Crystals that contain zinc: computed minimum optical phonon frequency and shear modulus

The table below gives the minimum optical phonon frequency and shear modulus of 10 crystals that contain zinc, all calculated with SevenNet-l3i5 in SevenNet 0.13.0.

| crystal | min. optical phonon at Γ (cm⁻¹) | shear modulus (GPa) |
|---|---|---|
| ZnCuTe2 (Pmc2_1) | 21 | 8.6 |
| Zn5Hg2SeS6 (R3m) | 19 | 20.6 |
| Ca3ZnF8 (Cmmm) | 52 | 26.4 |
| ZnSiSbP (I2_12_12_1) | 80 | 26.7 |
| MgZn2CuO4 (P3m1) | 60 | 27.8 |
| Sc2ZnO4 (R3m) | 91 | 56.0 |
| Sc4ZnCdO8 (F-43m) | 117 | 56.8 |
| Mg2MnZnO4 (P4mm) | 107 | 65.4 |
| Mg6ZnO7 (C2/m) | 129 | 92.4 |
| MgZnAl4O8 (F-43m) | 194 | 94.5 |

There is a tendency for the minimum optical phonon frequency to be higher in crystals whose shear modulus is higher. Zn5Hg2SeS6 and ZnCuTe2 go against this. The shear modulus of Zn5Hg2SeS6 is higher (20.6 GPa against 8.6 GPa), but its minimum optical phonon frequency is lower (19 cm⁻¹ against 21 cm⁻¹). The 6 crystals that contain oxygen have a mean shear modulus of 65.5 GPa. For the others the mean is 20.6 GPa. Some of these crystals exist only on paper, and calculations like these do not tell whether all of them can be made.